The following table gives the formation energy and band gap for 11 crystals that contain cadmium. These values come from PBE+D3(BJ) calculations carried out in VASP 6.6.1. The mean atomic mass is not a calculated result but follows directly from the chemical formula.

| crystal | mean atomic mass (u) | formation energy (eV/atom) | band gap (eV) |
|---|---|---|---|
| CaMgCd2Cl8 (P2/m) | 47.73 | -1.706 | 3.818 |
| Ga2CdSnO6 (P-3m1) | 46.66 | -1.568 | 0.000 |
| TiCdCl6 (C2) | 46.62 | -1.444 | 1.884 |
| CdSnO2 (Pmm2) | 65.78 | -1.031 | 0.338 |
| Mg2Cd2TeS3 (P3m1) | 62.15 | -0.935 | 0.390 |
| Cd2As2O5 (P-3m1) | 50.52 | -0.851 | 0.000 |
| CdSCl (P2_1/m) | 59.97 | -0.747 | 0.000 |
| Cd3HgSe4 (Pm) | 106.71 | -0.441 | 0.170 |
| CdTe (wurtzite) | 120.00 | -0.345 | 0.749 |
| MnCdAsCl (P-6m2) | 69.43 | -0.196 | 0.000 |
| ZnCdBrN (R3m) | 67.93 | -0.086 | 0.000 |

Where the mean atomic mass is higher, the formation energy is usually higher too. The trend does not hold for CaMgCd2Cl8 and TiCdCl6. Although the mean atomic mass of CaMgCd2Cl8 is higher (47.73 u compared with 46.62 u), its formation energy is lower, at -1.706 eV/atom against -1.444 eV/atom. A further exception involves CdSnO2 and Cd2As2O5: CdSnO2 has the higher mean atomic mass (65.78 u against 50.52 u for Cd2As2O5), while its formation energy (-1.031 eV/atom) is lower than that of Cd2As2O5 (-0.851 eV/atom). The highest formation energy in the set belongs to ZnCdBrN, at -0.086 eV/atom, while CaMgCd2Cl8 has the lowest formation energy, at -1.706 eV/atom.

Band gaps calculated with PBE+D3(BJ) are usually smaller than measured ones.